### Substitution energy, density of states near the Fermi level and change in volume per atom for a set of point defects in crystals that contain indium

Calculations with PBEsol in the unnamed code have given us the substitution energy, density of states near the Fermi level and change in volume per atom of 11 point defects in crystals that contain indium, which are set out in the table below.

| crystal | crystal structure | defect | substitution energy (eV) | DOS within 0.4 eV of the Fermi level (states/eV per atom) | change in volume (%) |
|---|---|---|---|---|---|
| In8As5N3 | I-4m2 | Si-doped, cell of 32 atoms | 1.21 | 0.25 | -0.264 |
| In2AsN | R3m | Hg-doped, cell of 28 atoms | 1.07 | 0.18 | -0.132 |
| In4Te3 | R-3m | As-doped, cell of 28 atoms | 0.81 | 0.40 | -0.661 |
| In2Au | antifluorite | Hg-doped, cell of 24 atoms | 0.34 | 0.33 | 0.066 |
| Th3In5 | Cmcm | Pb-doped, cell of 32 atoms | 0.19 | 0.56 | 0.318 |
| In2Ag | I4/mcm | Cu-doped, cell of 24 atoms | 0.18 | 0.37 | -1.474 |
| Sr2InPd2 | C2/c | Hg-doped, cell of 30 atoms | 0.18 | 0.47 | -0.343 |
| Hf2InN | P6_3/mmc | Zr-doped, cell of 32 atoms | -0.19 | 0.35 | 0.250 |
| InPt7 | Fm-3m | Ga-doped, cell of 64 atoms | -0.34 | 1.15 | -0.448 |
| InNi3 | Cu3Au type | Sb-doped, cell of 32 atoms | -0.71 | 1.13 | -0.165 |
| Ti3In | P6_3/mmc | Sn-doped, cell of 24 atoms | -0.79 | 1.19 | -0.141 |

Looking across the table, the density of states near the Fermi level and the substitution energy mostly move in opposite directions, so that a higher density of states near the Fermi level usually comes with a lower substitution energy. Against this trend, Pb-doped Th3In5 combines a higher density of states near the Fermi level than Zr-doped Hf2InN (0.56 states/eV per atom versus 0.35 states/eV per atom) with a substitution energy that is higher (0.19 eV versus -0.19 eV).

If we group together the 3 crystals that contain nitrogen, their mean density of states near the Fermi level comes to 0.26 states/eV per atom, while the other crystals average 0.70 states/eV per atom. Of all the entries, Sn-doped Ti3In shows the highest density of states near the Fermi level, namely 1.19 states/eV per atom, and Hg-doped In2AsN the lowest, namely 0.18 states/eV per atom. The defects are taken to be neutral, and the energies quoted assume that atoms are exchanged with the pure elements.